# Calculated band gaps of crystals of space group R-3m

This table brings together 10 crystals of space group R-3m and reports their band gaps, which we compute with PBE0@PBE in GPAW. We take the geometries from an earlier relaxation with LDA. The formula alone determines the mean atomic mass, so this column is not a calculated result.

```json
[
  {"crystal": "Cs2ICl", "mean atomic mass (u)": 107.04, "band gap (eV)": 5.963},
  {"crystal": "SrHfN2", "mean atomic mass (u)": 73.53, "band gap (eV)": 1.817},
  {"crystal": "K2ICl", "mean atomic mass (u)": 60.14, "band gap (eV)": 5.771},
  {"crystal": "SrZrN2", "mean atomic mass (u)": 51.71, "band gap (eV)": 1.843},
  {"crystal": "K2BrCl", "mean atomic mass (u)": 48.39, "band gap (eV)": 6.845},
  {"crystal": "GeC", "mean atomic mass (u)": 42.32, "band gap (eV)": 1.682},
  {"crystal": "Sr3P2O8", "mean atomic mass (u)": 34.83, "band gap (eV)": 8.570},
  {"crystal": "NaYF4", "mean atomic mass (u)": 31.31, "band gap (eV)": 10.053},
  {"crystal": "MgZnO2", "mean atomic mass (u)": 30.42, "band gap (eV)": 5.466},
  {"crystal": "SiC", "mean atomic mass (u)": 20.05, "band gap (eV)": 1.757}
]
```

The band gap ranges from 1.682 eV for GeC to 10.053 eV for NaYF4. The band gap varies from crystal to crystal without any evident link to the mean atomic mass.